For 9 films that contain gallium, the table gives the electron affinity and band gap. These are calculated values, obtained with PBEsol in SIESTA. The crystal structures used here had been relaxed beforehand with PBE.

<table>
<tr><th>crystal</th><th>crystal structure</th><th>film</th><th>electron affinity (eV)</th><th>band gap (eV)</th></tr>
<tr><td>GaInAs2(100)</td><td>C2</td><td>8.4 Å</td><td>3.9</td><td>1.033</td></tr>
<tr><td>GaP(110)</td><td>zinc blende</td><td>11.7 Å</td><td>4.1</td><td>1.121</td></tr>
<tr><td>GaN(110)</td><td>zinc blende</td><td>4.8 Å</td><td>4.3</td><td>1.228</td></tr>
<tr><td>Ga3SbAsP(11-20)</td><td>P3m1</td><td>4.1 Å</td><td>3.6</td><td>1.492</td></tr>
<tr><td>GaInP2(11-20)</td><td>P3m1</td><td>8.1 Å</td><td>3.7</td><td>1.679</td></tr>
<tr><td>AlGa2As3(11-20)</td><td>P3m1</td><td>4.1 Å</td><td>3.6</td><td>1.772</td></tr>
<tr><td>Ga2O3(100)</td><td>C2/m</td><td>12.1 Å</td><td>5.2</td><td>1.830</td></tr>
<tr><td>AlGaWO6(100)</td><td>P-42_1m</td><td>6.9 Å</td><td>5.8</td><td>1.868</td></tr>
<tr><td>GaAlN2(11-20)</td><td>P3m1</td><td>7.9 Å</td><td>3.6</td><td>2.082</td></tr>
</table>

We find no clear connection between the band gap and the electron affinity of these crystals. Splitting the table in two, we find a mean electron affinity of 3.7 eV for the 3 crystals that contain arsenic and of 4.5 eV for the rest.